Here you will find 9 crystals of three elements, each with its band gap, mean nearest-neighbour distance and minimum optical phonon frequency. None of these values are measured. They come from rVV10 calculations run in the unnamed plane-wave code.

```
crystal            band gap (eV)  mean nearest-neighbour distance (Å)  min. optical phonon at Γ (cm⁻¹)
H8C14N (C2/c)                1.4                               1.1697                               32
AlB5P6 (P-62m)               0.5                               1.9070                             -118
AlB5Sb6 (P-62m)              0.0                               2.2098                             -165
MgPb3O4 (P4/mmm)             0.0                               2.2614                             -275
SbBr3O (C2/m)                0.0                               2.4687                              -42
PaBr3O (C2/m)                1.6                               2.5540                               27
AlSiTe3 (P-31m)              0.9                               2.5699                               59
Mo3SnTe8 (Pmm2)              0.0                               2.8105                              -47
Pb2Bi2Te5 (P-3m1)            0.0                               3.1305                               24
```

As a rule, the minimum optical phonon frequency is higher where the band gap is larger. This is a tendency, not a strict law. AlB5P6 and Pb2Bi2Te5 are an example where the tendency fails: the band gap of AlB5P6 is larger (0.5 eV against 0.0 eV), and still its minimum optical phonon frequency, -118 cm⁻¹, is lower than the 24 cm⁻¹ found for Pb2Bi2Te5. Imaginary phonon frequencies are written as negative numbers in this table. Their presence means that the structure, in this form, is not stable.